Calculated elastic constant C12 and Debye temperature of crystals of space group P3m1 that contain arsenic

Calculations with PBE+D3 in CP2K 2026.2 gave the elastic constant C12 and Debye temperature listed here for 7 crystals of space group P3m1 that contain arsenic.

\begin{tabular}{lrr}
\hline
crystal & C12 (GPa) & elastic Debye temperature (K) \\
\hline
Ag2PbAsI & 31.1 & 105.67 \\
AlIn3SbAs3 & 38.4 & 235.15 \\
AlTlAsP & 41.3 & 258.11 \\
AlIn2AsP2 & 42.0 & 309.55 \\
AlInAsP & 44.6 & 322.99 \\
Al3SbAsP & 38.7 & 376.07 \\
Al3As2P & 45.7 & 428.81 \\
\hline
\end{tabular}

At 428.81 K, the Debye temperature of Al3As2P is the highest in the table. The lowest is that of Ag2PbAsI, at 105.67 K. A higher Debye temperature is, as a rule, accompanied by a higher elastic constant C12. Compare Al3SbAsP and AlIn2AsP2: the Debye temperature is 376.07 K for Al3SbAsP and 309.55 K for AlIn2AsP2, while the elastic constant C12 is 38.7 GPa and 42.0 GPa. So the crystal with the higher Debye temperature here has the lower elastic constant C12.